Table of band gap and mean nearest-neighbour distance for crystals that contain scandium

In the table I have put together the band gap and mean nearest-neighbour distance of 8 crystals that contain scandium. I calculated every value myself in the unnamed plane-wave code at the PBEsol level.

```
crystal,structure,band gap (eV),mean nearest-neighbour distance (Å)
Sc3AlN4,Cmmm,0.2,2.166
ScAgSn,P-62m,0.0,2.815
ScGa2,cubic Laves,0.0,2.769
Sc2CuAgS4,I-42m,1.4,2.349
ScAl3N4,Amm2,3.0,1.900
ScZnAu6,Cmmm,0.0,2.864
YSc3Al2N6,C2/m,0.4,2.102
Ca2ScTaO6,Fm-3m,3.2,2.140
```

The mean nearest-neighbour distance is almost equal for YSc3Al2N6 (2.102 Å) and Ca2ScTaO6 (2.140 Å). Their band gap, however, differs clearly: 0.4 eV for YSc3Al2N6 and 3.2 eV for Ca2ScTaO6. As far as I can see, the band gap tends to be smaller where the mean nearest-neighbour distance is larger, with some exceptions. For Sc2CuAgS4 and Sc3AlN4, the relation is reversed. The mean nearest-neighbour distance of Sc2CuAgS4 is larger (2.349 Å against 2.166 Å), but its band gap is larger (1.4 eV against 0.2 eV). Calculations like these do not show whether all of these crystals can actually be made, and some of them exist only on paper.